# Crystals that contain arsenic: densities

The densities of 10 crystals that contain arsenic were calculated with PBE, using CP2K 2026.2, and are given in the table. The mean atomic mass is fixed by the formula and is not a result of the runs.

| crystal | structure | density (g/cm³) | mean atomic mass (u) |
|---|---|---|---|
| Al2GaAs3 | Imm2 | 4.1 | 58.1 |
| BaSrAl2As2 | Pm | 4.2 | 71.5 |
| Al2GaSb2As | P3m1 | 4.4 | 73.7 |
| Al3In4As7 | C2 | 4.7 | 76.0 |
| AlInBAs3 | Imm2 | 4.7 | 62.9 |
| Ga2In2SbAsP2 | Pmm2 | 4.9 | 78.5 |
| Sb2AsP | R3m | 4.9 | 87.4 |
| Ga5In2As7 | Cm | 5.1 | 78.8 |
| GaIn5SbAs5 | P3m1 | 5.3 | 95.0 |
| In4SbAs3 | P3m1 | 5.3 | 100.7 |

Crystals with a higher density mostly have a higher mean atomic mass, with some exceptions. AlInBAs3 and Al2GaSb2As go against this: AlInBAs3 has the higher density (4.7 g/cm³ against 4.4 g/cm³) but the lower mean atomic mass (62.9 u against 73.7 u). Although its atoms are heavier, Al2GaSb2As is less dense than AlInBAs3. The reason is its larger volume per atom, 28.07 Å³ against 22.00 Å³. The 5 crystals that contain aluminium have a mean density of 4.4 g/cm³, the rest 5.1 g/cm³.